### Calculated outward shift of the neighbours and maximum gap near the Fermi level for point defects in crystals that contain cadmium

The table lists the outward shift of the neighbours and maximum gap near the Fermi level of 8 point defects in crystals that contain cadmium, calculated with PBEsol in GPAW 26.7.0.

```
crystal      crystal structure                                                       defect  mean outward shift of neighbours (Å)  max. gap near the Fermi level (eV)
Cd4TeSe3                 P-43m                                 Te vacancy, cell of 31 atoms                                  -0.5                               1.135
ZnCdSeS                    R3m                          Zn-on-Cd antisite, cell of 28 atoms                                  -0.2                               1.078
Zn3Cd3Te5Se               P3m1  Te-on-Zn antisite (next to 1 Se and 3 Te), cell of 36 atoms                                   0.3                               0.297
Zn2Cd2SeS3                P3m1                           S-on-Se antisite, cell of 32 atoms                                  -0.1                               0.867
CdS                  rock salt                           Cd-on-S antisite, cell of 32 atoms                                   0.1                               0.223
Cd3Se2S                   P3m1                   Se vacancy (site 1 of 4), cell of 35 atoms                                  -0.5                               0.906
Cd2SeS                    P3m1                                 Se vacancy, cell of 35 atoms                                  -0.3                               1.267
ZnCdTeSe                  P3m1                                 Te vacancy, cell of 35 atoms                                  -0.1                               1.027
```

The Se vacancy in Cd2SeS has the largest maximum gap near the Fermi level in the table, at 1.267 eV, and the Cd-on-S antisite in CdS the smallest, at 0.223 eV. The maximum gap near the Fermi level and the outward shift of the neighbours mostly move in opposite directions across the table. One exception is the Zn-on-Cd antisite in ZnCdSeS compared with the Se vacancy in Cd3Se2S. Its maximum gap near the Fermi level is larger (1.078 eV against 0.906 eV), while its outward shift of the neighbours is larger (-0.2 Å against -0.5 Å).